# Computed values: volume per atom, formation energy and density of crystals of space group P-6m2 that contain selenium

This table holds calculated volume per atom, formation energy and density for 10 crystals of space group P-6m2 that contain selenium. The method was rev-vdW-DF2, run in VASP. The mean atomic mass is not a calculated result. It follows directly from the formula.

```
crystal    mean atomic mass (u)  volume per atom (Å³)  formation energy (eV/atom)  density (g/cm³)
NbW3Se8                     106                 20.91                       -0.62             8.45
VCrTe2Se2                    86                 21.69                       -0.33             6.58
ZrVSe4                       76                 22.61                       -0.91             5.61
VWTe2Se2                    108                 22.51                       -0.37             7.97
ReMoSe4                     100                 20.27                       -0.38             8.17
HgSnSe2                     119                 33.39                       -0.09             5.93
NbWMo2Se8                    92                 20.86                       -0.69             7.30
VMoTe2Se2                    93                 22.66                       -0.45             6.84
HfTaSe2S2                    97                 21.91                       -1.12             7.34
CdSnSe2                      97                 33.36                       -0.25             4.84
```

NbW3Se8 has the highest density in the table, at 8.45 g/cm³. CdSnSe2 has the lowest density, at 4.84 g/cm³. On the whole, a crystal with a higher density has a smaller volume per atom. This is a tendency, not a law. VWTe2Se2 and VCrTe2Se2 break the pattern. With 7.97 g/cm³ against 6.58 g/cm³, VWTe2Se2 has the higher density. Its volume per atom of 22.51 Å³ is larger than the 21.69 Å³ of VCrTe2Se2. Density is mean atomic mass divided by volume per atom. For VWTe2Se2 the mean mass is 108 u, and for VCrTe2Se2 it is 86 u. So VWTe2Se2 is denser, even with the larger volume per atom. Look at this series, where one element moves down a group: VCrTe2Se2 6.58 g/cm³, VMoTe2Se2 6.84 g/cm³, VWTe2Se2 7.97 g/cm³. The density rises at every step. 3 crystals in the table contain tungsten. Their mean density is 7.91 g/cm³. The rest average 6.47 g/cm³.